# Crystals of space group P4/m that contain iodine compared by volume per atom, density and lattice parameter c

The table lists the volume per atom, density and lattice parameter c of 8 crystals of space group P4/m that contain iodine, all calculated with PBE in GPAW.

```
crystal    volume per atom (Å³)  density (g/cm³)  c (Å)
KNa2SbI6                  47.34              3.4   6.17
Na2LiSbI6                 39.94              3.9   5.86
Rb2CdSnI6                 44.60              4.3   6.33
Na2CuSbI6                 37.79              4.4   5.88
Cs2GeSnI6                 46.17              4.4   6.25
Cs2SnPbI6                 49.87              4.5   6.45
Cs2CdSnI6                 46.17              4.5   6.35
Cs2GePbI6                 47.13              4.6   6.34
```

Of all entries, Cs2SnPbI6 shows the largest lattice parameter c (6.45 Å), while Na2LiSbI6 shows the smallest lattice parameter c (5.86 Å). The lattice parameter c and the density mostly go up together in this table. Rb2CdSnI6 and Na2CuSbI6 break the tendency. The lattice parameter c is larger for Rb2CdSnI6 (6.33 Å, against 5.88 Å), while the density is lower for Rb2CdSnI6 (4.3 g/cm³, against 4.4 g/cm³). The mean lattice parameter c comes to 5.97 Å for the 3 crystals that contain sodium, against 6.34 Å for the rest.